**Maximum shift of a host atom, maximum gap near the Fermi level, defect formation energy and outward shift of the neighbours across point defects in crystals that contain oxygen**

Below, 11 point defects in crystals that contain oxygen are compared by their maximum shift of a host atom, maximum gap near the Fermi level, defect formation energy and outward shift of the neighbours. Every entry is a calculated result, obtained with r2SCAN in the unnamed code.

```
crystal,crystal structure,defect,max. shift of a host atom (Å),max. gap near the Fermi level (eV),defect formation energy (eV),mean outward shift of neighbours (Å)
Si3GeO8,P2/m,"Si vacancy (site 1 of 2), cell of 47 atoms",0.184,4.5,15.3,0.122
MgTiO3,C2/m,"O vacancy (5-fold site), cell of 29 atoms",0.078,2.4,6.5,0.059
TiO2,P4_2/mnm,"Ti vacancy, cell of 47 atoms",0.436,1.6,6.1,0.185
Ca2GeO4,P2_1/c,"Ge-on-Ca antisite (site 2 of 2), cell of 28 atoms",0.461,3.7,5.4,0.072
Na3InP2O8,C2/m,"Na vacancy (6-fold site), cell of 41 atoms",0.234,4.3,5.2,0.091
MgZnO2,P-4m2,"O vacancy, cell of 31 atoms",0.250,2.6,5.2,-0.100
Rb2SnO2,P2_12_12_1,"O vacancy (4-fold site), cell of 39 atoms",0.282,1.5,4.1,-0.173
CaGe2O5,P-1,"O vacancy (site 2 of 5), cell of 31 atoms",0.258,2.8,4.0,-0.019
Si2GeO6,C2,"Ge-on-Si antisite, cell of 36 atoms",0.173,5.3,3.8,0.112
Ga3InO6,Cm,"In-on-Ga antisite (site 2 of 3), cell of 30 atoms",0.180,2.5,1.4,0.162
GeSn3O8,P2/m,"Sn-on-Ge antisite, cell of 48 atoms",0.126,1.9,-0.5,0.121
```

- The maximum gap near the Fermi level ranges from 1.5 eV for the O vacancy in Rb2SnO2 to 5.3 eV for the Ge-on-Si antisite in Si2GeO6.
- In this table, the maximum gap near the Fermi level and the maximum shift of a host atom show no clear relation.
- Averaged over the 5 crystals that contain germanium, the maximum gap near the Fermi level is 3.6 eV. The remaining crystals average 2.5 eV.

The defects are neutral. Their energies refer to atoms exchanged with the pure elements.